## Films that contain chlorine and their calculated minimum direct gap, electron affinity and ionisation energy

The following table summarises the minimum direct gap, electron affinity and ionisation energy obtained so far for 8 films that contain chlorine. Every value comes from a calculation with HSE06, run in VASP. Structural relaxation had already been carried out with LDA before these values were calculated.

| crystal | crystal structure | film | minimum direct gap (eV) | electron affinity (eV) | ionisation energy (eV) |
|---|---|---|---|---|---|
| Os2P2NCl(010) | Pc | 5.6 Å | 1.25 | 4.674 | 5.4 |
| K2BrCl(11-20) | R-3m | 8.8 Å | 5.30 | 1.241 | 6.5 |
| BaBiClO2(100) | Cmcm | 5.8 Å | 3.72 | 3.257 | 7.0 |
| Li5Br2Cl3(11-20) | R-3m | 7.2 Å | 5.85 | 1.441 | 7.3 |
| Cs2GeCl6(111) | – | 11 Å, Cs at the surface | 3.66 | 3.841 | 7.5 |
| CsCuGeCl6(111) | – | 11 Å, Cu at the surface | 1.23 | 6.277 | 7.5 |
| CsAgGeCl6(111) | – | 11 Å, Ag at the surface | 2.84 | 5.298 | 8.1 |
| CsLiGeCl6(111) | – | 11 Å, Li at the surface | 3.30 | 5.383 | 8.7 |

The electron affinity ranges from 1.241 eV for K2BrCl(11-20) up to 6.277 eV for CsCuGeCl6(111). Looking across the table, the minimum direct gap and the electron affinity mostly move in opposite directions, so that a larger minimum direct gap usually comes with a smaller electron affinity. Against this trend, CsLiGeCl6(111) combines a larger minimum direct gap than Os2P2NCl(010) (3.30 eV versus 1.25 eV) with an electron affinity that is larger (5.383 eV versus 4.674 eV). Taking the mean electron affinity separately, we obtain 5.200 eV for the 4 crystals that contain germanium and 2.653 eV for all others.